## Table of Young's modulus, bulk modulus and mean nearest-neighbour distance for crystals that contain lithium

This table contains 6 crystals that contain lithium with their Young's modulus, bulk modulus and mean nearest-neighbour distance, calculated with PBEsol in the unnamed code.

```
crystal,structure,Young's modulus (GPa),bulk modulus (GPa),mean nearest-neighbour distance (Å)
LiAl5O8,Pmna,301.6,203.6,1.8281
Li3In2CoO6,C2/m,142.3,111.9,2.0086
Li5ZrAs2N,P4/mmm,113.1,66.1,2.2397
Li9Bi2Sb,Immm,58.2,31.0,2.8337
Li6CdBr8,Fm-3m,39.0,25.4,2.7289
Li3Ag5O4,C2/m,32.3,53.9,1.9037
```

Of all entries, Li9Bi2Sb has the largest mean nearest-neighbour distance, at 2.8337 Å, and LiAl5O8 the smallest, at 1.8281 Å. In most cases, the larger the mean nearest-neighbour distance, the lower the bulk modulus. The tendency does not hold for Li3In2CoO6 compared with Li3Ag5O4. Although Li3In2CoO6 has the larger mean nearest-neighbour distance (2.0086 Å, against 1.9037 Å for Li3Ag5O4), its bulk modulus of 111.9 GPa is higher than the 53.9 GPa of Li3Ag5O4.